### Minimum direct gaps of crystals that contain gallium

PBE+D3 calculations in CP2K supplied the minimum direct gaps of the 11 crystals that contain gallium in the following table. The crystal structures had been relaxed beforehand with PBE. The column of mean atomic mass derives from the formula alone, not from the calculations.

```json
[
  {"crystal": "GaB4P5 (Cm)", "minimum direct gap (eV)": 0.63, "mean atomic mass (u)": 27},
  {"crystal": "Cs2GaAgF6 (Fm-3m)", "minimum direct gap (eV)": 2.69, "mean atomic mass (u)": 56},
  {"crystal": "Al3Ga2InN6 (Cm)", "minimum direct gap (eV)": 2.02, "mean atomic mass (u)": 35},
  {"crystal": "Al3Ga4P7 (R3m)", "minimum direct gap (eV)": 1.72, "mean atomic mass (u)": 41},
  {"crystal": "Al4GaBN6 (Cm)", "minimum direct gap (eV)": 3.45, "mean atomic mass (u)": 23},
  {"crystal": "GaP (wurtzite)", "minimum direct gap (eV)": 1.28, "mean atomic mass (u)": 50},
  {"crystal": "GaBP2 (P3m1)", "minimum direct gap (eV)": 0.97, "mean atomic mass (u)": 36},
  {"crystal": "GaInO3 (Cm)", "minimum direct gap (eV)": 1.14, "mean atomic mass (u)": 47},
  {"crystal": "Al6Ga2P7N (Cm)", "minimum direct gap (eV)": 0.60, "mean atomic mass (u)": 33},
  {"crystal": "Al3Ga2InN6 (P3m1)", "minimum direct gap (eV)": 1.30, "mean atomic mass (u)": 35},
  {"crystal": "Al2GaP3 (Cm)", "minimum direct gap (eV)": 1.75, "mean atomic mass (u)": 36}
]
```

Ordering the crystals by minimum direct gap does not bring the mean atomic mass into any recognisable order.